Listed below are the outward shift of the neighbours and maximum shift of a host atom of 10 point defects in crystals that contain tellurium, as calculated with PBE+D3(BJ) in VASP.

```
crystal     crystal structure                                                                         defect  mean outward shift of neighbours (Å)  max. shift of a host atom (Å)
Sb2Te3                   Pnma                                     Sb vacancy (7-fold site), cell of 39 atoms                                −0.118                          0.603
Mo4Te2SeS5               P3m1                               Se-on-S antisite (site 5 of 5), cell of 36 atoms                                 0.040                          0.045
LaGaTe3                  P3m1                                                   La vacancy, cell of 34 atoms                                −0.377                          0.871
Sn2TeS3                  P3m1                                      S vacancy (site 3 of 3), cell of 23 atoms                                −0.329                          1.298
Sb2Te2Se                   Cm                                     Te vacancy (site 1 of 4), cell of 29 atoms                                −0.178                          0.466
BiSbTe2Se                 R3m  Bi-on-Sb antisite, +2.4% biaxial strain in the (0001) plane, cell of 35 atoms                                 0.048                          0.078
As2Te3                   C2/m                             Te-on-As antisite (next to 6 Te), cell of 30 atoms                                 0.146                          0.192
GaIn3TeSe3               P3m1                                            In-on-Te antisite, cell of 32 atoms                                −0.080                          0.089
Bi2Te2Se                 R-3m                                            Se-on-Bi antisite, cell of 35 atoms                                 0.034                          0.080
Sb2TeSe2                 R-3m                                            Se-on-Te antisite, cell of 35 atoms                                −0.086                          0.097
```

A larger maximum shift of a host atom usually comes with a smaller outward shift of the neighbours in this table, with some exceptions. Against this tendency, the Te-on-As antisite in As2Te3 has a larger maximum shift of a host atom than the Se-on-Bi antisite in Bi2Te2Se (0.192 Å against 0.080 Å) but a larger outward shift of the neighbours (0.146 Å against 0.034 Å).